Table of maximum atomic spin moment and degree of spin polarisation near the Fermi level for crystals that contain vanadium

Below are maximum atomic spin moment and degree of spin polarisation near the Fermi level of 12 crystals that contain vanadium. All values were calculated with r2SCAN+rVV10 using the unnamed plane-wave code. Structures were relaxed beforehand with PBE+D3(BJ).

<table>
<tr><th>crystal</th><th>structure</th><th>max. spin moment of an atom (μB)</th><th>degree of spin polarisation (%)</th></tr>
<tr><td>VPSe2S2</td><td>P3m1</td><td>0.881</td><td>20.7</td></tr>
<tr><td>VAsSe2S2</td><td>P3m1</td><td>0.916</td><td>15.1</td></tr>
<tr><td>VWS4</td><td>P-6m2</td><td>0.839</td><td>57.3</td></tr>
<tr><td>VBiSe2S2</td><td>P3m1</td><td>1.075</td><td>26.6</td></tr>
<tr><td>VMnSe2S2</td><td>P-6m2</td><td>2.623</td><td>49.3</td></tr>
<tr><td>VGaSe2S2</td><td>P-6m2</td><td>1.123</td><td>46.7</td></tr>
<tr><td>VFeSe2S2</td><td>P-6m2</td><td>1.945</td><td>20.1</td></tr>
<tr><td>ScVSe2S2</td><td>P3m1</td><td>0.938</td><td>14.7</td></tr>
<tr><td>VCoSe2S2</td><td>P-6m2</td><td>0.952</td><td>26.2</td></tr>
<tr><td>VMoSeS3</td><td>P3m1</td><td>0.856</td><td>48.1</td></tr>
<tr><td>HfVS4</td><td>P2/m</td><td>1.143</td><td>88.1</td></tr>
<tr><td>VInSe2S2</td><td>P3m1</td><td>1.023</td><td>17.5</td></tr>
</table>

HfVS4 has the highest degree of spin polarisation near the Fermi level in the table, 88.1 %, and ScVSe2S2 the lowest, 14.7 %. Maximum atomic spin moment and degree of spin polarisation near the Fermi level look unrelated across these entries. VGaSe2S2 and HfVS4 have nearly the same maximum atomic spin moment, 1.123 μB and 1.143 μB, but clearly different degrees of spin polarisation near the Fermi level, 46.7 % and 88.1 %.

These results say nothing about whether each crystal can be made. Some exist only on paper so far.